### Computed values of static permittivity and longitudinal speed of sound for crystals of three elements

My calculations with PBEsol in VASP 6.6.1 gave the static permittivity and longitudinal speed of sound of the 6 crystals of three elements shown in the table.

| crystal | structure | static relative permittivity | longitudinal speed of sound (km/s) |
|---|---|---|---|
| Ti2N2O | Cmc2_1 | 12 | 6.98 |
| Mg4TeS3 | P3m1 | 7 | 5.12 |
| Mg3CdO4 | P-43m | 7 | 6.44 |
| Si7GeC8 | F-43m | 11 | 11.29 |
| Be4Se3O | P-43m | 10 | 6.56 |
| KCu3O2 | R-3m | 7 | 3.93 |

When I compared the static permittivity with the longitudinal speed of sound, a higher static permittivity was most of the time linked to a higher longitudinal speed of sound. For Ti2N2O and Si7GeC8, the relation is reversed. The static permittivity of Ti2N2O is higher (12 against 11), but its longitudinal speed of sound is lower (6.98 km/s against 11.29 km/s).